Calculated formation energy, volume per atom, maximum atomic spin moment and density of crystals that contain europium

This table holds calculated values of the formation energy, volume per atom, maximum atomic spin moment and density for 12 crystals that contain europium. All calculations used PBE and were run in VASP.

| crystal | formation energy (eV/atom) | volume per atom (Å³) | max. spin moment of an atom (μB) | density (g/cm³) |
|---|---|---|---|---|
| EuPd2Ge2 (P4/nmm) | -0.74 | 19.58 | 6.49 | 8.65 |
| NaEuTl2 (P4/mmm) | -0.26 | 29.59 | 6.61 | 8.19 |
| EuNi2As2 (I4/mmm) | -0.75 | 17.12 | 6.47 | 8.13 |
| EuGaNi2Si (I4mm) | -0.59 | 16.71 | 6.44 | 7.30 |
| EuCd2As2 (P-3m1) | -0.63 | 25.53 | 6.60 | 6.85 |
| EuCd2Sb2 (P-3m1) | -0.50 | 30.29 | 6.62 | 6.80 |
| Eu2TeSe (R-3m) | -1.86 | 31.33 | 6.61 | 6.76 |
| CaEuHfTiO6 (F-43m) | -3.20 | 12.90 | 6.56 | 6.62 |
| EuZnSe2 (R-3m) | -1.13 | 24.18 | 6.60 | 6.44 |
| EuAlGa3 (I4mm) | -0.41 | 20.91 | 6.55 | 6.16 |
| EuZnAlP2 (P2/m) | -0.71 | 19.82 | 6.55 | 5.13 |
| EuGa2Se2S2 (Pm) | -1.07 | 25.28 | 6.64 | 4.82 |

As a rule, the volume per atom tends to be larger where the maximum atomic spin moment is larger. Compare CaEuHfTiO6 and EuPd2Ge2: CaEuHfTiO6 has a larger maximum atomic spin moment, 6.56 μB against 6.49 μB, and still its volume per atom of 12.90 Å³ is smaller than the 19.58 Å³ of EuPd2Ge2. Comparing EuGa2Se2S2 with Eu2TeSe gives another case of this kind. The maximum atomic spin moment is larger for EuGa2Se2S2, 6.64 μB against 6.61 μB for Eu2TeSe, but the volume per atom of EuGa2Se2S2, at 25.28 Å³, is smaller than the 31.33 Å³ found for Eu2TeSe.